# Computed distance to the site's neighbours and change in volume per atom for point defects in crystals that contain oxygen

The table lists the distance to the site's neighbours and change in volume per atom of 20 point defects in crystals that contain oxygen, calculated with PET-OMat-S in UPET 0.3.1.

```
crystal,crystal structure,defect,mean distance to neighbours (Å),change in volume (%)
LiNbO3,R3c,"H-doped, cell of 40 atoms",2.2137,-0.6
TiO2,P6_422,16.7% F,1.9788,4.7
NbCrO4,I-4m2,5% N,1.9678,0.1
Ba2MgReO6,Fm-3m,16.7% N,2.0796,1.5
MgZn3O4,Pmm2,12.5% N,1.9937,0.5
SiGeO4,Cmmm,"Sb-doped, +1% biaxial strain in the (001) plane, cell of 24 atoms",1.9813,3.3
Zn5CdO6,Pmm2,"Cu-doped, cell of 24 atoms",1.9981,-0.5
MgZnO2,Pmn2_1,"25% Al, +2% biaxial strain in the (001) plane",1.8264,0.5
BaO2,I4/mmm,6.25% Cl,2.9346,18.4
VCrO4,Cmcm,25% Mo,1.7855,1.3
PbO2,Pa-3,25% Ge,1.9608,-9.1
Li2TiCoO4,C2/m,25% Ni,2.1154,0.2
La3SnO3,C2/m,"Ga-doped, cell of 28 atoms",3.8558,-0.7
SrTiO3,cubic perovskite,"Ir-doped, cell of 40 atoms",2.0011,0.4
HfGeO4,Cmmm,"In-doped, cell of 24 atoms",2.1820,4.3
Si2SnO6,C2,"Bi-doped, cell of 36 atoms",2.1508,1.6
Al3InO6,Cm,16.7% N,2.0912,2.3
CaO,I4/mmm,"Na-doped, +3% biaxial strain in the (001) plane, cell of 32 atoms",2.5540,-0.3
La4MgS6O,P6_3mc,"Bi-doped, cell of 48 atoms",2.8326,1.4
Ba2TiNbO6,P4/mmm,"Sr-doped, cell of 30 atoms",2.8669,-0.9
```

The table shows no clear relation between distance to the site's neighbours and change in volume per atom. Values of change in volume per atom range from -9.1 % for PbO2 with 25% Ge to 18.4 % for BaO2 with 6.25% Cl. Sb-doped SiGeO4 and PbO2 with 25% Ge nearly match in distance to the site's neighbours (1.9813 Å, 1.9608 Å) but not in change in volume per atom (3.3 %, -9.1 %). A mean change in volume per atom of 6.3 % holds for the 3 crystals that contain barium, compared with 0.6 % for the remaining ones.